# Table of volume per atom and density: crystals that contain fluorine

Calculations with CHGNet 0.3.0 in the chgnet package give the volume per atom and density of the 12 crystals that contain fluorine collected in the table. The mean atomic mass follows from the formula of each crystal and is not among the calculated results.

| crystal | structure | volume per atom (Å³) | density (g/cm³) | mean atomic mass (u) |
|---|---|---|---|---|
| MgF2 | P6_222 | 21.8 | 1.58 | 21 |
| MgBrF | P6_3/mmc | 23.2 | 2.94 | 41 |
| Li2MnF6 | P-3m1 | 10.8 | 3.12 | 20 |
| K2NaInF6 | Fm-3m | 16.6 | 3.30 | 33 |
| Cd3Br2Cl2F2 | Fmmm | 30.2 | 3.71 | 67 |
| MnF2 | rutile | 13.7 | 3.75 | 31 |
| CaCuF4 | I4/mcm | 13.1 | 3.78 | 30 |
| BaCaF4 | R-3m | 17.3 | 4.06 | 42 |
| K2AuWF6 | Fm-3m | 23.0 | 4.13 | 57 |
| RbNbF3 | cubic perovskite | 17.5 | 4.47 | 47 |
| BaCdSbF | P4/nmm | 27.1 | 5.98 | 98 |
| NdOF | R-3m | 15.2 | 6.52 | 60 |

Of all the crystals listed, Cd3Br2Cl2F2 has the largest volume per atom (30.2 Å³) and Li2MnF6 the smallest (10.8 Å³). Crystals with a larger volume per atom mostly have a higher mean atomic mass as well. The tendency has exceptions. One is MgF2, which has a larger volume per atom than NdOF (21.8 Å³ against 15.2 Å³) but a mean atomic mass of 21 u, lower than the 60 u of NdOF.